For 17 crystals that contain aluminium, the table gives the mean nearest-neighbour distance, maximum zone-centre phonon frequency without LO shift and minimum optical phonon frequency. These are calculated values, obtained with MACE-MPA-0 in MACE 0.3.16. Unlike the other columns, the mean atomic mass needs no calculation of this kind, since the formula alone fixes it.

| crystal | mean nearest-neighbour distance (Å) | max. phonon at Γ, no LO shift (cm⁻¹) | mean atomic mass (u) | min. optical phonon at Γ (cm⁻¹) |
|---|---|---|---|---|
| AlB2PN2 (I-4m2) | 1.752 | 649 | 18 | 221.79 |
| Al2B2PN3 (Pm) | 1.692 | 683 | 19 | 186.60 |
| Mn2ZnAl (P4/mmm) | 2.614 | 304 | 51 | 156.23 |
| TiAl (WC type) | 2.840 | 215 | 37 | 155.95 |
| NbAlC2 (R-3m) | 2.194 | 638 | 36 | 137.93 |
| TiAlIrRu (P4mm) | 2.629 | 367 | 92 | 130.25 |
| Al4P3N (Amm2) | 2.157 | 548 | 27 | 110.99 |
| MnAlAgPt (F-43m) | 2.714 | 239 | 96 | 91.94 |
| ZnAlGaSe4 (I-4) | 2.444 | 337 | 68 | 75.47 |
| AlGaCu2Se2S2 (C2) | 2.342 | 383 | 56 | 68.45 |
| AlGa4InP6 (P3m1) | 2.407 | 419 | 51 | 43.02 |
| Al2Co3Pt3 (Fmmm) | 2.624 | 296 | 102 | 15.98 |
| AlRuMo2 (Heusler) | 2.697 | 306 | 80 | -48.69 |
| YSc6AlN8 (Pmm2) | 2.222 | 641 | 31 | -197.88 |
| MgZrAl2O6 (R32) | 1.926 | 733 | 27 | -203.46 |
| LaScAl2O6 (P4/nbm) | 1.969 | 873 | 33 | -251.83 |
| YAlN2 (P-6m2) | 2.157 | 652 | 36 | -382.82 |

Of all the crystals in the table, LaScAl2O6 has the highest maximum zone-centre phonon frequency without LO shift, 873 cm⁻¹, and TiAl the lowest, 215 cm⁻¹. As a rule of thumb, a larger mean nearest-neighbour distance goes with a lower maximum zone-centre phonon frequency without LO shift in this table, with some exceptions. One exception: TiAlIrRu has a larger mean nearest-neighbour distance than Mn2ZnAl (2.629 Å against 2.614 Å), while its maximum zone-centre phonon frequency without LO shift is higher (367 cm⁻¹ against 304 cm⁻¹). A further exception is found for AlRuMo2 and Al2Co3Pt3. The mean nearest-neighbour distance of AlRuMo2 is larger (2.697 Å against 2.624 Å), but its maximum zone-centre phonon frequency without LO shift of 306 cm⁻¹ is higher than the 296 cm⁻¹ of Al2Co3Pt3. The 5 crystals that contain nitrogen have a mean maximum zone-centre phonon frequency without LO shift of 635 cm⁻¹, the others one of 426 cm⁻¹. Newcomers sometimes take the negative values in a phonon table at face value. They are imaginary frequencies, and they tell us that the structure cannot be stable in this form.